The following table covers 8 crystals of space group P-4m2 that contain carbon. Their lattice parameter a and density are not measured values but results of TPSS calculations that I carried out with VASP 6.6.1.

```
crystal   a (Å)  density (g/cm³)
SiC3      2.804             3.30
SnC3      2.983             6.14
MoSiC2    3.126             5.22
ScZnInC2  3.811             5.33
SiSn2C    3.931             5.30
ScInCdC2  3.975             5.61
ScInHgC2  4.005             7.08
ScInSnC2  4.128             4.89
```

I find no clear connection between the lattice parameter a and the density of these crystals.